**Calculated maximum gap near the Fermi level, distance to the site's neighbours and change in volume per atom for point defects in crystals that contain magnesium**

Calculated quantities: maximum gap near the Fermi level, distance to the site's neighbours and change in volume per atom. Set: 11 point defects in crystals that contain magnesium. Method: PBEsol. Program: VASP.

| crystal | crystal structure | defect | max. gap near the Fermi level (eV) | mean distance to neighbours (Å) | change in volume (%) |
|---|---|---|---|---|---|
| KMgF3 | cubic perovskite | Ga-doped, cell of 40 atoms | 4.739 | 2.086 | 2.682 |
| Mg4ZnO5 | R-3m | H-doped, cell of 40 atoms | 3.559 | 2.178 | 1.315 |
| MgIn2S4 | I4_1/amd | Se-doped, cell of 28 atoms | 1.548 | 2.666 | 0.921 |
| MgTe | wurtzite | 5.56% Ga | 1.477 | 2.793 | 0.074 |
| MgZnO2 | Amm2 | 12.5% Al, −0.5% biaxial strain in the (10-10) plane | 1.185 | 1.888 | 0.051 |
| MgCdTe2 | P3m1 | Sb-doped, +1.6% biaxial strain in the (0001) plane, cell of 36 atoms | 1.067 | 2.776 | 0.034 |
| MgCd2Te3 | Imm2 | Zn-doped, cell of 30 atoms | 1.104 | 2.649 | -1.198 |
| MgZnTe2 | P3m1 | 5.56% As | 1.219 | 2.513 | -1.277 |
| BaMg2Bi2 | P-3m1 | Ge-doped, cell of 30 atoms | 0.606 | 2.750 | -1.538 |
| MgCdS2O8 | Amm2 | 6.25% N | 2.723 | 1.578 | -1.696 |
| MgTiBi2S6 | R3 | Cd-doped, cell of 30 atoms | 0.792 | 2.713 | -2.062 |

In general, where the change in volume per atom is larger, the maximum gap near the Fermi level is larger too. Compare MgZnO2 with 12.5% Al (change in volume per atom 0.051 %, maximum gap near the Fermi level 1.185 eV) with MgCdS2O8 with 6.25% N (change in volume per atom -1.696 %, maximum gap near the Fermi level 2.723 eV). Here the crystal with the larger change in volume per atom has the smaller maximum gap near the Fermi level. Another exception occurs for Sb-doped MgCdTe2 relative to MgZnTe2 with 5.56% As. Change in volume per atom: 0.034 % for Sb-doped MgCdTe2, -1.277 % for MgZnTe2 with 5.56% As, so the change in volume per atom of Sb-doped MgCdTe2 is larger. Maximum gap near the Fermi level: 1.067 eV for Sb-doped MgCdTe2, 1.219 eV for MgZnTe2 with 5.56% As, so the maximum gap near the Fermi level of Sb-doped MgCdTe2 is smaller. Change in volume per atom ranges from -2.062 % for Cd-doped MgTiBi2S6 to 2.682 % for Ga-doped KMgF3.